**Summary of Young's modulus, elastic constant C44, transverse speed of sound and elastic constant C12 across crystals that contain magnesium**

Entries: 8 crystals that contain magnesium. Columns: Young's modulus, elastic constant C44, transverse speed of sound and elastic constant C12, as calculated with PET-OMat-S in UPET.

```
crystal	Young's modulus (GPa)	C44 (GPa)	transverse speed of sound (km/s)	C12 (GPa)
MgIr3N (Pm-3m)	213	72.31	2.31	171.2
Mg2TiGeO6 (R3)	210	71.51	4.38	130.0
KMgF3 (cubic perovskite)	106	43.67	3.77	39.3
Mg3In (Cu3Au type)	41	18.63	2.12	27.8
MgHgSe2 (P-4m2)	41	22.05	1.66	24.7
MgHfAs2 (I-42d)	40	17.35	1.66	44.8
MgCd3Te2Se2 (P3m1)	37	12.01	1.67	31.6
RbNdMgHg (F-43m)	25	12.32	1.30	17.5
```

Of all entries, MgIr3N has the highest elastic constant C12 at 171.2 GPa, while RbNdMgHg has the lowest at 17.5 GPa. In most cases a higher elastic constant C12 comes with a higher Young's modulus. MgCd3Te2Se2 and MgHgSe2 run against this: MgCd3Te2Se2 has the higher elastic constant C12 (31.6 GPa against 24.7 GPa), yet its Young's modulus is lower, 37 GPa against 41 GPa.

Caveat: the calculations say nothing on whether all these crystals can be made, and some are paper crystals only.